This entry collects net spin moment per atom, degree of spin polarisation near the Fermi level and density of states near the Fermi level of 8 crystals that contain iron. We calculated everything with optB86b-vdW, using VASP 6.6.1. Structures come from an earlier relaxation with PBEsol. For the mean atomic mass, the formula is all we need, so it isn't a result of the calculations.

```
crystal	mean atomic mass (u)	net moment per atom (μB)	degree of spin polarisation (%)	DOS within 0.2 eV of the Fermi level (states/eV per atom)
Fe2O3 (R-3c)	31.94	0.400	100	0.78
Mn2Fe2Co (C2/m)	56.10	1.585	13	1.42
Fe3Ni (Cmmm)	56.56	1.905	7	1.13
FeNi (C2/m)	57.27	1.560	55	0.94
FeCo (Cmmm)	57.39	2.137	63	0.93
MnFeCo2Ni4 (Pmm2)	57.93	1.345	9	0.99
MnFeCoPt (P4mm)	91.20	2.105	39	0.84
Fe2Pt (R32)	102.26	1.868	52	1.07
```

In most cases the crystal with the higher degree of spin polarisation near the Fermi level has the lower density of states near the Fermi level. Compare FeNi with MnFeCoPt: degree of spin polarisation near the Fermi level is 55 % and 39 %, density of states near the Fermi level is 0.94 states/eV per atom and 0.84 states/eV per atom. So FeNi has the higher degree of spin polarisation near the Fermi level but the higher density of states near the Fermi level. Mn2Fe2Co comes out with the highest density of states near the Fermi level, 1.42 states/eV per atom. The lowest density of states near the Fermi level belongs to Fe2O3, at 0.78 states/eV per atom.